### Crystals of four elements compared by volume per atom, formation energy and density

The table below lists the volume per atom, formation energy and density of 7 crystals of four elements, as calculated with PBEsol in Quantum ESPRESSO 7.5. Unlike the other quantities, the mean atomic mass is not calculated but derived from the chemical formula.

```
crystal,volume per atom (Å³),mean atomic mass (u),formation energy (eV/atom),density (g/cm³)
GaIn4Bi2P3 (Imm2),28.8,104,-0.044,5.99
NaLiIn2Se4 (I-4),28.2,72,-0.789,4.24
CuWPb2S6 (I4/m),20.1,85,-0.316,7.07
NbVMo2Se8 (P2/m),19.1,81,-0.522,7.02
La4CrWO12 (Amm2),15.9,55,-2.898,5.69
TiNb3Al4Ru8 (R-3m),14.2,78,-0.668,9.10
ZrHfAl4C5 (R3m),11.8,40,-0.420,5.60
```

As a rule, though with some exceptions, the crystals with a higher mean atomic mass are also those with a larger volume per atom. One departure concerns NbVMo2Se8 and NaLiIn2Se4. With a mean atomic mass of 81 u, NbVMo2Se8 exceeds NaLiIn2Se4 (72 u), while its volume per atom, at 19.1 Å³, is smaller than that of NaLiIn2Se4, at 28.2 Å³. The volume per atom ranges from 11.8 Å³ for ZrHfAl4C5 to 28.8 Å³ for GaIn4Bi2P3.

Calculations of this kind do not establish whether all of these crystals can be made, and some of them exist only on paper.